Crystals that contain nitrogen, calculated band gaps

For 8 crystals that contain nitrogen, the band gaps were calculated with PBE. The calculations were run in GPAW 26.7.0, and the results are collected in the table. The crystal structures had been relaxed with LDA before these calculations. The mean atomic mass column is obtained from the formula alone, not from the calculations.

| crystal | structure | band gap (eV) | mean atomic mass (u) |
|---|---|---|---|
| NbRuN2 | P2/m | 0.000 | 55 |
| HfMoCN | P3m1 | 0.000 | 75 |
| TaN | P-62m | 0.000 | 97 |
| NbW2C2N | P3m1 | 0.000 | 83 |
| GeSnN2 | Ima2 | 0.616 | 55 |
| Hf3GeSn4N8 | Pm | 1.283 | 75 |
| CuPN2 | I-42d | 1.837 | 31 |
| SiGeN2O | Cc | 4.086 | 29 |

A tendency can be seen for the band gap to be smaller in crystals whose mean atomic mass is higher. Hf3GeSn4N8 and NbRuN2 go against this. Although the mean atomic mass of Hf3GeSn4N8 (75 u) is higher than that of NbRuN2 (55 u), a larger band gap is obtained for Hf3GeSn4N8: 1.283 eV against 0.000 eV.

Measured band gaps are usually larger than those calculated with PBE.